**Computed minimum optical phonon frequency, formation energy, maximum zone-centre phonon frequency without LO shift and volume per atom of crystals that contain titanium**

For 10 crystals that contain titanium, the minimum optical phonon frequency, formation energy, maximum zone-centre phonon frequency without LO shift and volume per atom were calculated with PET-OMAD-S in UPET 0.3.1. The results are given below.

```
crystal      structure  min. optical phonon at Γ (cm⁻¹)  formation energy (eV/atom)  max. phonon at Γ, no LO shift (cm⁻¹)  volume per atom (Å³)
TiNbCN          P4/mmm                              211                     -1.1841                                 619.3                 10.23
HfTiN             Cmmm                              124                     -1.4327                                 605.4                 13.54
TiZn3       Cu3Au type                              137                     -0.2198                                 252.2                 14.31
HfTi2NbSi8          Pm                              127                     -0.6330                                 447.1                 14.57
TiAl7Rh3W         P312                               72                     -0.4273                                 375.5                 14.63
ZrTi3Si4          Pmm2                               64                     -0.6024                                 391.9                 15.15
TiTa2Al8Mo        Imm2                               86                     -0.2688                                 366.5                 15.49
Zr2TiNbSi4        Pmmm                              -60                     -0.5587                                 366.5                 16.16
Ti3Ge2SnC2        P3m1                              -90                      0.2371                                 711.5                 17.07
Ti3Ta2            P3m1                               21                      0.0971                                 244.4                 17.30
```

The volume per atom ranges from 10.23 Å³ for TiNbCN to 17.30 Å³ for Ti3Ta2. There is an inverse tendency: where the minimum optical phonon frequency is higher, the volume per atom is usually smaller. TiZn3 is an exception to this: its minimum optical phonon frequency is higher than that of HfTiN (137 cm⁻¹ against 124 cm⁻¹), yet its volume per atom is larger (14.31 Å³ against 13.54 Å³). Negative phonon frequencies in the table correspond to imaginary modes. They mark the structure as unstable in the form considered here.